Crystals that contain cobalt: net spin moment per atom and degree of spin polarisation near the Fermi level

For 7 crystals that contain cobalt, the table gives the net spin moment per atom and degree of spin polarisation near the Fermi level calculated with LDA in Quantum ESPRESSO 7.5. The crystal structures had been relaxed with PBEsol before these calculations.

| crystal | structure | net moment per atom (μB) | degree of spin polarisation (%) |
|---|---|---|---|
| Sr2CoWO6 | Fm-3m | 0.30 | 97.94 |
| Co3As | Pm-3n | 1.02 | 75.04 |
| FeCo2Pd | P4/mmm | 1.60 | 64.24 |
| CdCoO2 | P3m1 | 0.76 | 87.92 |
| KCoF3 | cubic perovskite | 0.60 | 99.92 |
| ScMnCoMo | P4mm | 0.20 | 41.05 |
| FeCoNi | P3m1 | 1.53 | 57.06 |

The highest degree of spin polarisation near the Fermi level in the table belongs to KCoF3 (99.92 %), the lowest to ScMnCoMo (41.05 %). Degree of spin polarisation near the Fermi level shows no clear dependence on net spin moment per atom here.